## Results for crystals that contain aluminium: minimum direct gap and effective electron mass

Below are 9 crystals that contain aluminium. Their minimum direct gap and effective electron mass come from LDA calculations run in Quantum ESPRESSO 7.5. These values rest on structures relaxed earlier with PBEsol. The column for mean atomic mass is taken from the formula alone.

```
crystal           minimum direct gap (eV)  electron mass (mₑ)  mean atomic mass (u)
Al2GaInO6 (R3)                      3.329               0.302                 33.45
ScAl3N4 (P3m1)                      2.947               0.922                 22.74
AlGa2N3 (Imm2)                      2.494               0.221                 34.74
Ga3AlN4 (P-43m)                     2.401               0.219                 36.52
LiAlC (P6_3/mmc)                    2.216               0.322                 15.31
Al2GeSnO6 (R3)                      1.946               0.702                 34.13
Sc5AlN6 (Cm)                        1.453               0.411                 27.98
Al4AsP3 (I-42m)                     1.405               0.304                 34.47
Al2InB3N6 (P3m1)                    0.730               0.956                 23.77
```

In most cases a crystal whose effective electron mass is larger than another's has a mean atomic mass that is lower. Compare Al2GeSnO6 and LiAlC: the effective electron mass is 0.702 mₑ for Al2GeSnO6 and 0.322 mₑ for LiAlC, while the mean atomic mass is 34.13 u and 15.31 u. So here the larger effective electron mass goes with the higher mean atomic mass. The mean effective electron mass is 0.247 mₑ for the 3 crystals that contain gallium and 0.603 mₑ for those that do not.